Each row of the table belongs to one of 7 crystals of space group P-6m2 that contain ruthenium and shows its elastic constant C33 and product of resistivity and mean free path, as VASP calculates them with PBEsol.

```
crystal  C33 (GPa)  resistivity × mean free path (×10⁻¹⁶ Ω m²)
NiPtRu2     482.98                                       6.494
CuRu3       463.95                                       6.341
CuRu5       519.77                                       6.047
NiIrRu2     561.19                                       5.708
PtRu5       609.53                                       5.544
NiRu5       605.18                                       5.519
RhRu3       658.69                                       5.452
```

The lowest elastic constant C33 belongs to CuRu3 (463.95 GPa), the highest elastic constant C33 to RhRu3 (658.69 GPa). Crystals with a higher elastic constant C33 mostly have a smaller product of resistivity and mean free path. The tendency does not hold for NiPtRu2 and CuRu3. Although NiPtRu2 has a higher elastic constant C33 (482.98 GPa against 463.95 GPa), its product of resistivity and mean free path is larger than that of CuRu3 (6.494 ×10⁻¹⁶ Ω m² against 6.341 ×10⁻¹⁶ Ω m²).